We calculate the shear modulus, elastic constant C44 and minimum optical phonon frequency of 20 crystals of three elements. We use PBEsol and run the calculations in Quantum ESPRESSO 7.5. The table below shows the results.

| crystal | structure | shear modulus (GPa) | C44 (GPa) | min. optical phonon at Γ (cm⁻¹) |
|---|---|---|---|---|
| B2PN | P3m1 | 191.52 | 168 | 265.98 |
| NbRuP | half-Heusler | 74.00 | 91 | 247.50 |
| V2RuW | Heusler | 126.12 | 104 | 206.63 |
| GaAlN2 | R3m | 111.19 | 95 | 175.84 |
| HfRuTe | half-Heusler | 65.34 | 63 | 161.09 |
| B2SbAs | P-4m2 | 102.89 | 121 | 152.99 |
| Li2InPd | F-43m | 22.58 | 44 | 143.43 |
| PtWGe2 | Heusler | 78.14 | 61 | 131.35 |
| Li2AuGe | F-43m | 35.75 | 67 | 128.48 |
| HfTa3C4 | P4/mmm | 220.28 | 183 | 114.83 |
| In2PN | P-4m2 | 35.54 | 43 | 84.57 |
| CdGeN2 | P3m1 | 48.67 | 41 | 81.95 |
| HfSnSe | P4/nmm | 55.94 | 42 | 74.49 |
| NaLiTe | P4/nmm | 14.94 | 14 | 69.43 |
| YPd2Pb | Heusler | 26.12 | 37 | 66.64 |
| GaInP2 | R3m | 39.84 | 35 | 62.19 |
| Zn3BeS4 | P3m1 | 37.68 | 32 | 59.05 |
| LaH2F | P6/mmm | 22.65 | 4 | 54.21 |
| In3SbP2 | I-4m2 | 26.30 | 34 | 41.84 |
| HgCdTe2 | R3m | 13.80 | 12 | 23.35 |

HgCdTe2 shows the lowest shear modulus, 13.80 GPa. HfTa3C4 shows the highest, 220.28 GPa. The table shows a trend. The elastic constant C44 is usually higher in crystals whose shear modulus is higher. An exception is Zn3BeS4 against Li2InPd: Zn3BeS4 has the higher shear modulus of the two (37.68 GPa against 22.58 GPa), yet its elastic constant C44 of 32 GPa is lower than that of Li2InPd (44 GPa). The mean shear modulus is 113.85 GPa for the 3 crystals that contain hafnium and 59.28 GPa for all others.